Summary of computed electron affinity, ionisation energy and minimum direct gap for films with (010) faces

The following table contains the calculated electron affinity, ionisation energy and minimum direct gap for 13 films with (010) faces. All values were obtained with HSE06@PBE in GPAW 26.7.0. All crystal structures had been relaxed with PBEsol before these calculations.

| crystal | crystal structure | film | electron affinity (eV) | ionisation energy (eV) | minimum direct gap (eV) |
|---|---|---|---|---|---|
| Al2InAsP2(010) | Imm2 | 12.0 Å | 4.20 | 5.620 | 2.2 |
| Ga4SbAsP2(010) | Cm | 10.0 Å | 4.01 | 5.318 | 1.6 |
| Al3Ga2As2P3(010) | Cm | 7.8 Å | 3.96 | 5.885 | 2.2 |
| Ga4Sb2AsP(010) | Cm | 8.3 Å | 3.75 | 5.115 | 1.8 |
| Si2Sn(010) | Imm2 | 6.1 Å, H-capped | 3.43 | 5.137 | 1.7 |
| BiF3(010) | Pnma | 10.8 Å | 3.35 | 9.419 | 6.1 |
| SiGe(010) | Imm2 | 7.9 Å, H-capped | 3.12 | 4.918 | 1.8 |
| Si2Ge(010) | Imma | 5.8 Å, H-capped | 2.89 | 4.899 | 2.0 |
| ZrSiN2F2(010) | – | 7 Å, F at the surface | 2.66 | 6.731 | 4.1 |
| SrCaSn(010) | Pnma | 10.3 Å | 2.52 | 3.076 | 0.6 |
| AlBN2(010) | Cm | 6.8 Å | 2.37 | 5.448 | 3.1 |
| BaCSNCl(010) | P2_1/m | 11.4 Å | 1.12 | 6.283 | 5.2 |
| SrF2(010) | Pnma | 5.7 Å | 1.05 | 9.171 | 8.1 |

- When the crystals were compared pairwise, the one with the larger minimum direct gap usually also had the higher ionisation energy.
- Compared with Ga4SbAsP2(010), Si2Ge(010) had a larger minimum direct gap (2.0 eV against 1.6 eV) but a lower ionisation energy (4.899 eV against 5.318 eV), contrary to the trend.
- For the 3 crystals that contain fluorine, the ionisation energy averaged 8.440 eV. The other crystals averaged 5.170 eV.
- The ionisation energy was highest for BiF3(010) (9.419 eV) and lowest for SrCaSn(010) (3.076 eV).